The work function and density of states near the Fermi level of some films that contain copper

Below are 12 films that contain copper. Their work function and density of states near the Fermi level come from calculations with PBEsol in GPAW 26.7.0 with local orbitals.

| crystal | crystal structure | film | work function (eV) | DOS within 0.2 eV of the Fermi level (states/eV per atom) |
|---|---|---|---|---|
| AlCoCu(110) | half-Heusler | 3.9 Å | 4.133 | 1.03 |
| Mn2AlCu(110) | Pmmm | 8.6 Å | 4.617 | 0.79 |
| MgCuSe2(100) | Pmn2_1 | 6.0 Å | 5.479 | 0.68 |
| CuO(101) | P4_2/mmc | 7.5 Å | 5.090 | 0.68 |
| CuPt(11-20) | R-3m | 9.5 Å | 4.913 | 0.57 |
| Al2CoCu(110) | P4/mmm | 10.1 Å | 4.755 | 0.49 |
| AlInCu3(001) | – | 8 Å, In at the surface | 4.280 | 0.40 |
| ZnAlCu3(001) | – | 8 Å, Zn at the surface | 4.267 | 0.36 |
| Al2Cu3(001) | – | 8 Å, Al at the surface | 4.331 | 0.32 |
| AlCu3Sn(001) | – | 8 Å, Sn at the surface | 4.334 | 0.30 |
| ZnAl4Cu(100) | I422 | 6.1 Å | 4.381 | 0.25 |
| InCu3O2(0001) | R-3m | 9.7 Å | 4.447 | 0.05 |

The density of states near the Fermi level does not tell us much about the work function in this table. There is no clear pattern. In the table, the density of states near the Fermi level ranges from 0.05 states/eV per atom for InCu3O2(0001) to 1.03 states/eV per atom for AlCoCu(110). So AlCoCu(110) has the highest density of states near the Fermi level and InCu3O2(0001) the lowest density of states near the Fermi level.